**Crystals of space group Cm that contain arsenic compared by estimated Vickers hardness and volume per atom**

We calculated the estimated Vickers hardness and volume per atom of 8 crystals of space group Cm that contain arsenic with MACE-MPA-0, using MACE, and collect the values below.

| crystal | estimated Vickers hardness (GPa) | volume per atom (Å³) |
|---|---|---|
| GaIn5As5N | 3.4 | 26.0 |
| In3AsPN | 3.7 | 23.3 |
| Al4Ga2As5P | 5.2 | 23.1 |
| Al2InSb2As | 3.4 | 29.3 |
| GaB5Sb5As | 6.3 | 19.3 |
| Al8In2Sb4AsP5 | 4.5 | 25.2 |
| AlGaIn4As6 | 3.5 | 27.6 |
| B3AsPN | 14.6 | 10.6 |

As the volume per atom grows, the estimated Vickers hardness tends to fall, though not in every case. Al8In2Sb4AsP5 and In3AsPN go against this tendency. Al8In2Sb4AsP5 has the larger volume per atom (25.2 Å³ against 23.3 Å³), yet its estimated Vickers hardness, 4.5 GPa, is higher than that of In3AsPN, 3.7 GPa.